### Gap between filled and empty levels and maximum atomic spin moment across point defects in crystals that contain silicon

For 6 point defects in crystals that contain silicon, gap between filled and empty levels and maximum atomic spin moment were calculated with PBEsol0, using VASP 6.6.1. The results are tabulated below. Before this step, each structure was relaxed with r2SCAN.

```
crystal   crystal structure                        defect  gap between filled and empty levels (eV)  max. spin moment of an atom (μB)
Si3Sn3N8                P-6     C-doped, cell of 28 atoms                                       2.9                              0.40
Si3N4                 I-43d  Si vacancy, cell of 27 atoms                                       2.1                              0.53
Si3Ge3N8                 C2    Nb-doped, cell of 28 atoms                                       2.1                              0.71
Si7Ge                 P-4m2    Co-doped, cell of 32 atoms                                       0.0                              1.40
CdSiP2                I-42d     V-doped, cell of 40 atoms                                       1.9                              2.48
SiGe2                  C2/m                        25% Mn                                       0.0                              3.90
```

A larger maximum atomic spin moment generally goes with a smaller gap between filled and empty levels, though not in every case. V-doped CdSiP2 and Co-doped Si7Ge go against this tendency. V-doped CdSiP2 has the larger maximum atomic spin moment (2.48 μB against 1.40 μB), yet its gap between filled and empty levels is larger: 1.9 eV against 0.0 eV.